## Table of density and mean nearest-neighbour distance for crystals that contain nickel

We ran SevenNet-l3i5+D3(BJ) calculations in SevenNet for 12 crystals that contain nickel and report their density and mean nearest-neighbour distance in the following table. The mean atomic mass is not a result of the calculations. It follows directly from the formula.

| crystal | structure | mean atomic mass (u) | density (g/cm³) | mean nearest-neighbour distance (Å) |
|---|---|---|---|---|
| NiSi3P4 | I-42m | 33 | 3.235 | 2.19 |
| KNaNiF4 | I4mm | 28 | 3.272 | 2.12 |
| Na2CrNiF7 | Imma | 26 | 3.448 | 2.02 |
| Cs3NiCl5 | I4/mcm | 71 | 3.482 | 2.77 |
| Mg4NiO5 | C2/m | 24 | 4.240 | 2.09 |
| Li2Mn3NiO8 | R-3m | 26 | 4.309 | 1.94 |
| MgTi2NiO6 | R3 | 27 | 4.452 | 1.91 |
| Cs2NiO2 | I4/mmm | 71 | 4.483 | 2.23 |
| LuScNi2Sb2 | R3m | 97 | 8.411 | 2.63 |
| Ti2NiPtGe2 | P-4m2 | 82 | 8.614 | 2.45 |
| Zr2NiPtGe2 | P-4m2 | 97 | 8.896 | 2.56 |
| Hf2NiPtGe2 | P-4m2 | 126 | 11.781 | 2.55 |

Of all entries, Hf2NiPtGe2 has the highest density (11.781 g/cm³), while NiSi3P4 has the lowest (3.235 g/cm³). The mean atomic mass and the density broadly follow each other in this table: where one is higher, the other is mostly higher. Compare NiSi3P4 and Mg4NiO5: NiSi3P4 has a higher mean atomic mass, 33 u against 24 u, and still its density of 3.235 g/cm³ is lower than the 4.240 g/cm³ of Mg4NiO5. NiSi3P4 is less dense than Mg4NiO5 even though its atoms are heavier. The reason is that they take up more room, with a volume per atom of 17.12 Å³ against 9.24 Å³, and density is the mean atomic mass divided by the volume per atom. The tendency also fails for Cs3NiCl5 and MgTi2NiO6. Although the mean atomic mass of Cs3NiCl5 (71 u) is higher than that of MgTi2NiO6 (27 u), the density of Cs3NiCl5 (3.482 g/cm³) is lower than that of MgTi2NiO6 (4.452 g/cm³). Comparing Cs3NiCl5 with MgTi2NiO6, the heavier atoms belong to Cs3NiCl5, but so does the larger volume per atom (33.63 Å³ against 10.25 Å³). Density is mean atomic mass over volume per atom, and here the volume wins, so Cs3NiCl5 is the less dense of the two. The series Ti2NiPtGe2 8.614 g/cm³, Zr2NiPtGe2 8.896 g/cm³, Hf2NiPtGe2 11.781 g/cm³ replaces one element by the next heavier member of its group, and the density grows each time. Averaged over the 3 crystals that contain germanium, the density is 9.764 g/cm³. For the rest it is 4.370 g/cm³.